For 10 crystals of space group C222 that contain phosphorus I computed the lattice parameter b and density using PBEsol as implemented in Quantum ESPRESSO. The values are collected below.

```
crystal        b (Å)  density (g/cm³)
In4Cu2AsPSe4  17.353            5.598
Ga4Cu2AsPSe4  16.726            5.346
In6AsP5       17.717            4.930
Ga6AsP5       16.408            4.380
Al4Cu2AsPSe4  16.723            4.252
Sc4Cu2AsPSe4  17.094            4.131
AlGa5P6       16.326            3.856
Al4GaInP6     16.532            3.137
Al6AsP5       16.500            2.603
Al2BP3        15.345            2.546
```

As a rule, a higher density goes with a larger lattice parameter b in this table. An exception I find is Ga6AsP5, whose density (4.380 g/cm³) is higher than that of Sc4Cu2AsPSe4 (4.131 g/cm³) while its lattice parameter b (16.408 Å) is smaller than that of Sc4Cu2AsPSe4 (17.094 Å).

I get a mean density of 3.279 g/cm³ for the 5 crystals that contain aluminium and 4.877 g/cm³ for the remaining ones. Of all entries, In4Cu2AsPSe4 comes out with the highest density (5.598 g/cm³), while Al2BP3 has the lowest (2.546 g/cm³). Along Al6AsP5 2.603 g/cm³, Ga6AsP5 4.380 g/cm³, In6AsP5 4.930 g/cm³, each step down the group raises the density. Some of these crystals exist only on paper, and calculations like these do not show which of them can be made.